## Calculated substitution energy, change in volume per atom and distance to the site's neighbours for point defects in crystals that contain nitrogen

The table lists substitution energy, change in volume per atom and distance to the site's neighbours for 11 point defects in crystals that contain nitrogen, calculated with SevenNet-0 in SevenNet 0.13.0.

| crystal | crystal structure | defect | substitution energy (eV) | change in volume (%) | mean distance to neighbours (Å) |
|---|---|---|---|---|---|
| HfN | rock salt | Se-doped, cell of 32 atoms | 4.16 | 4.509 | 2.51 |
| MgSnN2 | P-6m2 | C-doped, cell of 32 atoms | 2.88 | 0.896 | 2.25 |
| Zr2CN | R-3m | Se-doped, cell of 28 atoms | 2.70 | 4.339 | 2.55 |
| Sc3Al2N5 | R-3m | Ga-doped, cell of 40 atoms | 2.06 | 0.506 | 2.16 |
| TiTaCN | R3m | B-doped, cell of 28 atoms | 0.13 | 0.768 | 2.21 |
| B4P3N | P-43m | O-doped, cell of 32 atoms | -0.04 | -3.019 | 1.88 |
| YSc2InN4 | I-4m2 | Zn-doped, −0.75% biaxial strain in the (001) plane, cell of 40 atoms | -0.16 | -0.382 | 2.35 |
| ZrNbCN | P4/mmm | B-doped, +3.6% biaxial strain in the (001) plane, cell of 32 atoms | -0.23 | 0.482 | 2.34 |
| GaN | zinc blende | Si-doped, cell of 32 atoms | -0.99 | -0.319 | 1.80 |
| Li3N | P6/mmm | O-doped, cell of 32 atoms | -3.69 | -2.015 | 2.10 |
| Ti6C5N | C2/m | O-doped, cell of 36 atoms | -4.02 | -0.331 | 2.20 |

A higher substitution energy generally goes with a larger change in volume per atom in this set. The trend does not hold for O-doped B4P3N and Si-doped GaN. With -0.04 eV against -0.99 eV, the substitution energy of O-doped B4P3N is higher, while its change in volume per atom, -3.019 % against -0.319 %, is smaller. The defects carry no charge, and atoms added or removed are taken from or given to the pure elements.